**Crystals with the wurtzite structure, computed cohesive energies**

For 7 crystals with the wurtzite structure, the cohesive energies were calculated with Hartree-Fock using VASP. The results are collected in the following table. Prior to these calculations, all structures had been relaxed using r2SCAN. The mean atomic mass is derived from the formula alone and does not come from the calculations.

```
crystal  cohesive energy (eV/atom)  mean atomic mass (u)
AlN                           3.87                 20.49
BAs                           2.77                 42.87
AlP                           2.67                 28.98
MgSe                          2.57                 51.64
GaN                           2.49                 41.87
AlAs                          2.31                 50.95
AlSb                          1.86                 74.37
```

- In most cases, a crystal with a higher cohesive energy has a lower mean atomic mass.
- Comparing BAs with AlP gives a counterexample. The cohesive energy is higher for BAs (2.77 eV/atom against 2.67 eV/atom), while the mean atomic mass is higher (42.87 u against 28.98 u).
- In the series AlN 3.87 eV/atom, AlP 2.67 eV/atom, AlAs 2.31 eV/atom, AlSb 1.86 eV/atom, only one element changes, moving down its group, and the cohesive energy falls at each step.